Results for crystals of two elements: densities of states near the Fermi level

The following table holds results for 12 crystals of two elements, namely their densities of states near the Fermi level. These were computed with PBEsol in VASP 6.6.1. The crystal structures used here were relaxed beforehand with PBE. The mean atomic mass is taken from the formula of each crystal and does not come from the calculations.

| crystal | structure | DOS within 0.2 eV of the Fermi level (states/eV per atom) | mean atomic mass (u) |
|---|---|---|---|
| LiCu2 | I4/mmm | 0.309 | 44.68 |
| WP | Pnma | 0.418 | 107.41 |
| NbRh | P4/mmm | 0.843 | 97.91 |
| Ni3Ru | R-3m | 1.726 | 69.29 |
| AlNi | C2/m | 0.385 | 42.84 |
| Fe3C2 | I4/mmm | 0.965 | 38.31 |
| ZnCu | CsCl type | 0.253 | 64.46 |
| VC | rock salt | 0.567 | 31.48 |
| HfN | NiAs type | 0.266 | 96.25 |
| ScP | rock salt | 0.132 | 37.97 |
| Mn3Ir | P6_3/mmc | 1.108 | 89.26 |
| CaGa2 | P6/mmm | 0.491 | 59.84 |

The highest density of states near the Fermi level in the table belongs to Ni3Ru (1.726 states/eV per atom), and the lowest to ScP (0.132 states/eV per atom). Knowing the mean atomic mass of a crystal in this set says little about its density of states near the Fermi level. Compare Fe3C2 and ScP: the mean atomic mass is nearly equal (38.31 u and 37.97 u), yet the density of states near the Fermi level differs clearly (0.965 states/eV per atom and 0.132 states/eV per atom).